Calculated with TPSS in VASP, the degree of spin polarisation near the Fermi level, maximum atomic spin moment and density of states near the Fermi level of 7 crystals that contain vanadium are collected in the table below. Unlike the other columns, the mean atomic mass is taken from the formula rather than calculated.

| crystal | structure | mean atomic mass (u) | degree of spin polarisation (%) | max. spin moment of an atom (μB) | DOS within 0.2 eV of the Fermi level (states/eV per atom) |
|---|---|---|---|---|---|
| VN | zinc blende | 32.5 | 64.85 | 0.954 | 1.148 |
| TiNbVN3 | Imm2 | 39.0 | 13.68 | 1.080 | 0.485 |
| VBeFe2 | Heusler | 42.9 | 72.77 | 0.582 | 0.794 |
| CeVO3 | cubic perovskite | 47.8 | 90.58 | 1.556 | 1.582 |
| NdVO3 | cubic perovskite | 48.6 | 85.64 | 3.115 | 1.556 |
| HfVFe2 | Heusler | 85.3 | 62.38 | 0.872 | 0.862 |
| VAu3 | Cu3Au type | 160.5 | 42.47 | 2.499 | 0.849 |

Degree of spin polarisation near the Fermi level ranges from 13.68 % for TiNbVN3 up to 90.58 % for CeVO3. By and large, degree of spin polarisation near the Fermi level increases along with density of states near the Fermi level across these crystals. Compare HfVFe2 with VBeFe2. The density of states near the Fermi level of HfVFe2 is higher (0.862 states/eV per atom against 0.794 states/eV per atom), yet its degree of spin polarisation near the Fermi level (62.38 %) is lower than that of VBeFe2 (72.77 %).